Density, mean nearest-neighbour distance and formation energy of crystals that contain gold

Listed below are 15 crystals that contain gold together with their density, mean nearest-neighbour distance and formation energy. All values were calculated with PW91 using SIESTA 5.4.2.

| crystal | density (g/cm³) | mean nearest-neighbour distance (Å) | formation energy (eV/atom) |
|---|---|---|---|
| Cs2AuPtH6 (Fm-3m) | 6.675 | 2.072 | −0.294 |
| AuPO2 (R-3m) | 7.936 | 2.110 | −0.364 |
| Cs2AuPtO6 (Fm-3m) | 8.033 | 2.212 | −0.491 |
| Ga4NiCu4Au (P4mm) | 9.210 | 2.595 | −0.012 |
| Cu3AuSn4 (C2/m) | 8.771 | 2.637 | −0.008 |
| LuAuGe (P6_3mc) | 11.988 | 2.757 | −0.745 |
| CuAu3Sn4 (C2/m) | 10.189 | 2.775 | −0.066 |
| AuPt3 (Cu3Au type) | 19.934 | 2.845 | 0.073 |
| CuAu5 (R32) | 16.969 | 2.873 | 0.005 |
| AuBiTeSe (R3m) | 9.409 | 2.930 | −0.062 |
| Cd2Au3 (C2/m) | 14.236 | 2.934 | −0.161 |
| Au5Sn (R32) | 16.274 | 2.945 | −0.036 |
| Au5Sb (R32) | 16.110 | 2.949 | 0.060 |
| AgAu3 (Cu3Au type) | 15.931 | 2.953 | −0.047 |
| La2AgAu4Pb (R-3m) | 12.363 | 3.024 | −0.558 |

Among the listed crystals, the density is highest for AuPt3, at 19.934 g/cm³, and lowest for Cs2AuPtH6, at 6.675 g/cm³. A tendency can be seen for the density to be higher in crystals whose mean nearest-neighbour distance is larger. An exception is found for La2AgAu4Pb and AuPt3: the mean nearest-neighbour distance of La2AgAu4Pb is larger (3.024 Å against 2.845 Å), yet its density is lower (12.363 g/cm³ against 19.934 g/cm³). AuBiTeSe and Au5Sb have nearly the same mean nearest-neighbour distance (2.930 Å and 2.949 Å) but clearly different density values (9.409 g/cm³ and 16.110 g/cm³).